Data brief: mean nearest-neighbour distances of crystals that contain aluminium

Below are mean nearest-neighbour distances of 11 crystals that contain aluminium. None of the values is measured. They were computed in GPAW with LDA. The formula determines the mean atomic mass. No calculation was involved.

```
crystal       structure  mean atomic mass (u)  mean nearest-neighbour distance (Å)
La2YAlO6            R-3                 48.97                               2.0292
TiAlWC           P6_3mc                 67.67                               2.2474
AlGa2InS6            R3                 47.36                               2.3877
Zn2Al2S5          P-3m1                 38.34                               2.3910
AlCuRu     half-Heusler                 63.87                               2.4071
Ga3AlAs4          P-4m2                 66.98                               2.4378
AlInSbP            Pmm2                 73.63                               2.4971
AlGaNiRu           P4mm                 64.12                               2.5095
NbAl6Mo            C2/m                 43.84                               2.6555
Al2TeS           P4/mmm                 53.41                               2.7273
ScAl2       cubic Laves                 32.97                               2.7875
```

- There is no clear pattern between the mean nearest-neighbour distance and the mean atomic mass in this data.
- By mean nearest-neighbour distance, Zn2Al2S5 and AlCuRu are almost equal, at 2.3910 Å and 2.4071 Å. By mean atomic mass, they are not, at 38.34 u and 63.87 u.
- The largest mean nearest-neighbour distance belongs to ScAl2, at 2.7875 Å. The smallest belongs to La2YAlO6, at 2.0292 Å.